All values in the table below are results of calculations with PBE+SOC in VASP 6.6.1. They give the density, mean nearest-neighbour distance and band gap of 10 crystals that contain germanium.

```
crystal,density (g/cm³),mean nearest-neighbour distance (Å),band gap (eV)
Na2CdGe (F-43m),4.319,3.07,0.000
GeTe (rock salt),6.101,3.01,0.241
SiGe (NiAs type),4.539,2.64,0.000
SiGe4Sn3 (P3m1),5.000,2.58,0.000
WMoSiGe (P3m1),10.188,2.53,0.000
SiGe (zinc blende),3.781,2.43,0.558
SiGe (wurtzite),3.783,2.43,0.293
SiGe (Imm2),3.780,2.42,0.427
SiGe (Pmm2),3.780,2.40,0.472
SiGe (Amm2),3.781,2.40,0.264
```

With almost equal density, at 3.781 g/cm³ for SiGe (zinc blende) and 3.783 g/cm³ for SiGe (wurtzite), the two crystals differ distinctly in band gap, at 0.558 eV and 0.293 eV respectively. Crystals with a higher density tend to have a smaller band gap. Of GeTe and Na2CdGe, it is GeTe that has the higher density (6.101 g/cm³, against 4.319 g/cm³ for Na2CdGe). Its band gap, however, is larger: 0.241 eV against 0.000 eV. A further exception is SiGe (zinc blende), whose density of 3.781 g/cm³ is higher than the 3.780 g/cm³ of SiGe (Imm2), while its band gap of 0.558 eV is larger than that of SiGe (Imm2) (0.427 eV).